Computed electron affinity and minimum direct gap in films with (100) faces

For 9 films with (100) faces, we collect here the electron affinity and minimum direct gap as obtained from PBEsol calculations carried out in Quantum ESPRESSO 7.5.

\begin{tabular}{lrrrr}
\hline
crystal & crystal structure & film & electron affinity (eV) & minimum direct gap (eV) \\
\hline
GeO2(100) & – & 11 Å, O at the surface & 6.3 & 2.07 \\
Sr2LiReO6(100) & I4/m & 11.0 Å & 4.9 & 0.72 \\
Hf2Ti2SO7(100) & – & 8 Å, S at the surface & 4.5 & 2.86 \\
Ba2PbAs2(100) & Cmc2\_1 & 8.9 Å & 2.3 & 0.81 \\
Ga2InP3(100) & I-4m2 & 5.9 Å & 5.0 & 0.77 \\
Zn5Te4Se(100) & Imm2 & 4.2 Å & 3.0 & 2.42 \\
Na3VO4(100) & I-42m & 12.5 Å & 2.9 & 2.50 \\
HgCdTe2(100) & Pmn2\_1 & 6.9 Å & 3.9 & 1.42 \\
GaIn2P3(100) & I-4m2 & 10.1 Å & 4.3 & 1.12 \\
\hline
\end{tabular}

For these crystals, the minimum direct gap and the electron affinity appear to vary independently of one another. The mean minimum direct gap is 2.04 eV among the 4 crystals that contain oxygen and 1.31 eV among the remaining ones.